# Lattice parameter b, lattice parameter a and band gap of crystals of space group I2_12_12_1

The table below lists the lattice parameter b, lattice parameter a and band gap of 11 crystals of space group I2_12_12_1, as calculated with LDA in SIESTA 5.4.2. It should be noted that the mean atomic mass is taken from the formula rather than from the calculations. Whether each of these crystals can actually be made is not established by such calculations. Some are known only on paper.

| crystal | mean atomic mass (u) | b (Å) | a (Å) | band gap (eV) |
|---|---|---|---|---|
| InAgTeSe | 107.3 | 6.266 | 6.143 | 0.00 |
| InAgPBr | 83.4 | 6.228 | 5.938 | 0.44 |
| MgSiSbAs | 62.3 | 6.207 | 6.052 | 0.63 |
| CdSiSbAs | 84.3 | 6.112 | 5.993 | 0.16 |
| ZnPbSbAs | 117.3 | 6.075 | 6.087 | 0.00 |
| ZnSnSbAs | 95.2 | 6.017 | 6.011 | 0.00 |
| InCuPI | 84.1 | 5.969 | 5.689 | 0.17 |
| AlGaSbAs | 73.3 | 5.885 | 5.883 | 0.74 |
| MgSiAsP | 39.6 | 5.845 | 5.751 | 1.16 |
| InAg5AuSn | 121.2 | 5.838 | 5.837 | 0.00 |
| ZnSiSbAs | 72.5 | 5.834 | 5.770 | 0.36 |

Crystals with a higher mean atomic mass mostly have a smaller band gap. InAgPBr and ZnSiSbAs run against this tendency. Although InAgPBr has the higher mean atomic mass (83.4 u, compared with 72.5 u for ZnSiSbAs), its band gap of 0.44 eV is larger than the 0.36 eV of ZnSiSbAs.